This table brings together 8 crystals of space group P-4m2 that contain nitrogen and reports their effective hole masses, which we compute with PBEsol in Quantum ESPRESSO. The calculations play no part in the mean atomic mass, which the formula already gives.

```
crystal     hole mass (mₑ)  mean atomic mass (u)
GaInN2               0.117                 53.14
InAlN2               0.334                 42.45
ScGa5N6              0.668                 39.80
YInN2                0.992                 57.94
YAlN2                1.158                 35.98
YGaN2                1.375                 46.66
Li12WMoN8            1.407                 21.60
Li12MoTeN8           2.239                 19.04
```

Li12MoTeN8 has the largest effective hole mass in the table, 2.239 mₑ, and GaInN2 the smallest, 0.117 mₑ. The effective hole mass and the mean atomic mass mostly move in opposite directions in this table.

One exception involves YInN2 and InAlN2. Although YInN2 has the larger effective hole mass, with 0.992 mₑ against 0.334 mₑ, its mean atomic mass of 57.94 u is higher than that of InAlN2, 42.45 u. We also find the reverse behaviour for YGaN2 and ScGa5N6: the effective hole mass of YGaN2 (1.375 mₑ) is larger than that of ScGa5N6 (0.668 mₑ), but the mean atomic mass of YGaN2 (46.66 u) is higher than that of ScGa5N6 (39.80 u). The effective hole mass shows no steady trend as one element descends its group: YAlN2 1.158 mₑ, YGaN2 1.375 mₑ, YInN2 0.992 mₑ. The 3 crystals that contain indium have a mean effective hole mass of 0.481 mₑ, the others one of 1.369 mₑ.